Consider the 12 crystals of space group C2/m that contain selenium in the table below, whose density, volume per atom and density of states near the Fermi level have been obtained from r2SCAN calculations run in VASP. Note that the column for the mean atomic mass comes from the formula alone and not from the calculations.

| crystal | density (g/cm³) | volume per atom (Å³) | DOS within 0.2 eV of the Fermi level (states/eV per atom) | mean atomic mass (u) |
|---|---|---|---|---|
| Cd4Te3Se | 7.01 | 27.004 | 0.34 | 113.93 |
| Hg4Te2SeS | 9.55 | 25.407 | 0.54 | 146.07 |
| Au3BiSe4 | 9.78 | 23.676 | 0.24 | 139.47 |
| Ag3BiSe4 | 7.57 | 23.272 | 0.38 | 106.06 |
| Ga2Se3 | 5.44 | 22.975 | 0.09 | 75.27 |
| OsSe4 | 7.63 | 22.030 | 0.27 | 101.22 |
| Hg4SeS3 | 9.29 | 21.837 | 0.39 | 122.19 |
| Cu3BiSe4 | 7.23 | 20.535 | 0.40 | 89.44 |
| Ti3Se4 | 5.34 | 20.422 | 0.57 | 65.64 |
| MnCo2Se4 | 6.40 | 18.100 | 0.20 | 69.81 |
| CrCo2Se4 | 6.54 | 17.622 | 0.23 | 69.39 |
| Ni3Se4 | 7.03 | 16.593 | 0.55 | 70.28 |

As a rule, though not without exceptions, a larger volume per atom goes together with a higher mean atomic mass in this table. One exception is Ti3Se4 compared with Ni3Se4. Its volume per atom of 20.422 Å³ exceeds the 16.593 Å³ of Ni3Se4, while its mean atomic mass of 65.64 u is lower than the 70.28 u of Ni3Se4. A similar volume per atom does not guarantee a similar mean atomic mass. For Au3BiSe4 and Ag3BiSe4 the volume per atom is 23.676 Å³ and 23.272 Å³, but the mean atomic mass is 139.47 u and 106.06 u. Consider Cu3BiSe4 20.535 Å³, Ag3BiSe4 23.272 Å³, Au3BiSe4 23.676 Å³. Here one element moves down its group while the rest stays the same, and the volume per atom grows with every step. The volume per atom is largest for Cd4Te3Se, at 27.004 Å³, and smallest for Ni3Se4, at 16.593 Å³.